Calculated values of maximum atomic spin moments across crystals that contain cobalt

We compute the maximum atomic spin moments of 7 crystals that contain cobalt with AM05+SOC, using VASP 6.6.1, and collect the results in the table below. Before computing these values, we optimize the structures with r2SCAN. The mean atomic mass does not come from the calculations but follows directly from the formula.

```
crystal   structure  max. spin moment of an atom (μB)  mean atomic mass (u)
HfAlCo2      P4/mmm                               0.0                  80.8
NbCo2Pt     Heusler                               0.6                 101.5
TiCo2Ge     Heusler                               1.0                  59.6
NbAlCo2     Heusler                               1.0                  59.4
CoNi3    Cu3Au type                               1.7                  58.8
CrCo2Ge     Heusler                               2.1                  60.6
MnAlCo2      P4/mmm                               2.8                  49.9
```

The mean atomic mass and the maximum atomic spin moment run in opposite directions: where the mean atomic mass is higher, the maximum atomic spin moment is usually smaller. CrCo2Ge and NbAlCo2 illustrate a departure: the mean atomic mass is 60.6 u for CrCo2Ge and 59.4 u for NbAlCo2, but the maximum atomic spin moment of CrCo2Ge (2.1 μB) is larger than that of NbAlCo2 (1.0 μB). With 2.8 μB, MnAlCo2 reaches the largest maximum atomic spin moment of the set. HfAlCo2 marks the other end with 0.0 μB.